# Calculated maximum gap near the Fermi level and maximum atomic spin moment for point defects in crystals that contain cadmium

Listed here are 10 point defects in crystals that contain cadmium together with their maximum gap near the Fermi level and maximum atomic spin moment, which were obtained from PBEsol calculations in CP2K. For every crystal, the structure entering these calculations had first been relaxed with r2SCAN.

```
crystal      crystal structure                        defect  max. gap near the Fermi level (eV)  max. spin moment of an atom (μB)
RbCdF3        cubic perovskite  Cd vacancy, cell of 39 atoms                               3.444                               0.0
CaCdC2O6                   R-3    Ag-doped, cell of 40 atoms                               2.825                               0.4
Al2CdSe4                   I-4    Bi-doped, cell of 35 atoms                               1.433                               0.7
Al4CdO7                   C2/c                      12.5% Hg                               2.028                               0.2
CdHClO                  P6_3mc     S-doped, cell of 32 atoms                               1.427                               0.7
Ga4CdO7                   C2/c    Ni-doped, cell of 24 atoms                               0.739                               1.9
Mg2ZnCdS2O2                 Pm                         25% N                               0.373                               0.7
Mg2CdSe3                    Cc                      5.56% As                               1.008                               0.6
Na2CdSiO4               C222_1    Ga-doped, cell of 32 atoms                               2.206                               0.2
CdSiP2                   I-42d     V-doped, cell of 40 atoms                               0.545                               2.9
```

Crystals with a larger maximum atomic spin moment tend to have a smaller maximum gap near the Fermi level. One deviation concerns Bi-doped Al2CdSe4 and Mg2CdSe3 with 5.56% As, where the maximum atomic spin moment is larger for Bi-doped Al2CdSe4 (0.7 μB, compared with 0.6 μB for Mg2CdSe3 with 5.56% As) but the maximum gap near the Fermi level of Bi-doped Al2CdSe4 (1.433 eV) is larger than that of Mg2CdSe3 with 5.56% As (1.008 eV). With 2.9 μB, V-doped CdSiP2 shows the largest maximum atomic spin moment in the table, while the smallest maximum atomic spin moment, 0.0 μB, belongs to the Cd vacancy in RbCdF3.